**Table of density of states near the Fermi level, surface energy and work function for films that contain zirconium**

The table covers 8 films that contain zirconium. Each row gives the density of states near the Fermi level, surface energy and work function as calculated with PBEsol in GPAW 26.7.0.

| crystal | crystal structure | film | DOS within 0.2 eV of the Fermi level (states/eV per atom) | surface energy (J/m²) | work function (eV) |
|---|---|---|---|---|---|
| ZrRuP(10-10) | P-62m | 5.6 Å | 0.83 | 2.59 | 3.651 |
| Zr2N(100) | rutile | 13.4 Å | 0.81 | 2.66 | 3.348 |
| ScZrGa2(110) | Pmmm | 7.2 Å | 0.80 | 1.44 | 4.067 |
| ZrWC(11-20) | P3m1 | 7.8 Å | 0.71 | 2.90 | 3.376 |
| ZrTe(010) | Pnma | 7.5 Å | 0.67 | 1.10 | 3.816 |
| ZrN(110) | rock salt | 8.0 Å | 0.52 | 2.96 | 2.941 |
| CsZrBr3(10-10) | P6_3/mmc | 20.7 Å | 0.50 | 0.10 | 2.664 |
| ZrCoH3(010) | Cmcm | 15.4 Å | 0.45 | 2.57 | 4.829 |

Of all entries, ZrCoH3(010) has the largest work function (4.829 eV), while the work function of CsZrBr3(10-10) is smallest (2.664 eV). There is no clear trend between the surface energy and the work function here. A close match in surface energy does not mean a close work function. ZrRuP(10-10) and ZrCoH3(010) have 2.59 J/m² and 2.57 J/m², but 3.651 eV and 4.829 eV.